## Table of formation energy and band gap for crystals that contain selenium

For 16 crystals that contain selenium, I calculated the formation energy and band gap with PBE as implemented in Quantum ESPRESSO 7.5. The results are collected in the following table. I derived the mean atomic mass from the chemical formula, not from the calculations.

| crystal | structure | formation energy (eV/atom) | band gap (eV) | mean atomic mass (u) |
|---|---|---|---|---|
| AlInSe3 | P6_3/mmc | -0.5603 | 0.000 | 76 |
| Cu2SnPbSe4 | I-4 | -0.2627 | 0.000 | 96 |
| Cu2Se3S | Pm | -0.0801 | 0.000 | 66 |
| Co2SeC | Pmn2_1 | 0.1763 | 0.000 | 52 |
| Cu2GePbSe4 | I-4 | -0.2196 | 0.000 | 90 |
| MgHgSe2 | R3m | -0.7103 | 0.194 | 96 |
| ZrHfSe4 | P-4m2 | -1.0629 | 0.309 | 98 |
| Zn3TeSeS | P3m1 | -0.6081 | 0.314 | 72 |
| Cd4Te3Se | P6_3mc | -0.4954 | 0.531 | 114 |
| Na2LiGa3Se3S3 | P31m | -0.7623 | 0.971 | 50 |
| LaCuSeO | P4/nmm | -2.0038 | 1.495 | 74 |
| Mg3Zn2Cd3Se3S5 | Cm | -0.9215 | 1.552 | 59 |
| Mg4ZnCd3Se3S5 | Cm | -1.0086 | 1.749 | 56 |
| SrMgTeSe | R3m | -1.4116 | 1.786 | 80 |
| Cd2SeSO8 | Pm | -1.0843 | 2.260 | 39 |
| Mg3SeS2 | P3m1 | -1.3655 | 2.623 | 36 |

There is a general tendency for the formation energy to be lower when the band gap is larger. The tendency does not hold for Cd4Te3Se and MgHgSe2. The band gap of Cd4Te3Se is larger (0.531 eV, against 0.194 eV for MgHgSe2). Its formation energy is higher (-0.4954 eV/atom, against -0.7103 eV/atom). Likewise, Na2LiGa3Se3S3 does not follow the trend when compared with ZrHfSe4. With a band gap of 0.971 eV, Na2LiGa3Se3S3 exceeds the 0.309 eV of ZrHfSe4, while its formation energy (-0.7623 eV/atom) is higher than the -1.0629 eV/atom found for ZrHfSe4. The lowest formation energy in this set is that of LaCuSeO (-2.0038 eV/atom), and the highest is that of Co2SeC (0.1763 eV/atom).